Crystals of space group P2_1/c that contain selenium, mean nearest-neighbour distance and band gap from calculation

For 9 crystals of space group P2_1/c that contain selenium, mean nearest-neighbour distance and band gap were computed at the PBE level using GPAW and are summarized in the table.

```json
[
  {"crystal": "GeSe2O6", "mean nearest-neighbour distance (Å)": 1.7633, "band gap (eV)": 3.6},
  {"crystal": "SnPSe3", "mean nearest-neighbour distance (Å)": 2.3549, "band gap (eV)": 1.3},
  {"crystal": "CsBSe3", "mean nearest-neighbour distance (Å)": 2.3955, "band gap (eV)": 1.6},
  {"crystal": "SrPSe3", "mean nearest-neighbour distance (Å)": 2.4089, "band gap (eV)": 2.1},
  {"crystal": "SiPb2Se4", "mean nearest-neighbour distance (Å)": 2.4765, "band gap (eV)": 1.8},
  {"crystal": "PdTeSe", "mean nearest-neighbour distance (Å)": 2.5934, "band gap (eV)": 0.0},
  {"crystal": "CsGaSe3", "mean nearest-neighbour distance (Å)": 2.6759, "band gap (eV)": 1.7},
  {"crystal": "K3GaSe3", "mean nearest-neighbour distance (Å)": 2.8138, "band gap (eV)": 2.1},
  {"crystal": "Cs2Se", "mean nearest-neighbour distance (Å)": 3.5995, "band gap (eV)": 1.8}
]
```

The largest band gap is found for GeSe2O6, the smallest band gap for PdTeSe. The data give no consistent trend linking band gap to mean nearest-neighbour distance.